For 10 films with (100) faces, density of states near the Fermi level and work function were calculated with Quantum ESPRESSO at the revPBE level, and the results are collected below. All structures come from an earlier relaxation with PBE.

| crystal | crystal structure | film | DOS within 0.2 eV of the Fermi level (states/eV per atom) | work function (eV) |
|---|---|---|---|---|
| BaAl4(100) | – | 9 Å, Al at the surface | 0.504 | 3.392 |
| Y2AlSi2(100) | Immm | 12.2 Å | 0.597 | 3.475 |
| ZrHfSi2(100) | P2_1/m | 10.6 Å | 0.510 | 3.521 |
| Sn(100) | I4_1/amd | 5.9 Å | 0.580 | 3.793 |
| Al6Co(100) | – | 9 Å, Al at the surface | 0.467 | 4.053 |
| Ni2SiGe(100) | Pmn2_1 | 10.2 Å | 0.399 | 4.553 |
| TiAu3(100) | I4/mmm | 8.5 Å | 0.741 | 4.575 |
| W2MoSi6(100) | C2/m | 11.8 Å | 0.348 | 4.660 |
| VO2(100) | rutile | 11.5 Å | 0.459 | 5.703 |
| RhIrO4(100) | Cmmm | 9.6 Å | 0.729 | 6.127 |

Among these crystals, RhIrO4(100) has the largest work function (6.127 eV) and BaAl4(100) the smallest (3.392 eV). Here, density of states near the Fermi level seems unrelated to work function. For the rest of the table the mean work function is 4.705 eV, whereas the 3 crystals that contain aluminium average 3.640 eV. Close in work function, at 4.575 eV and 4.660 eV, TiAu3(100) and W2MoSi6(100) still lie well apart in density of states near the Fermi level, with 0.741 states/eV per atom and 0.348 states/eV per atom.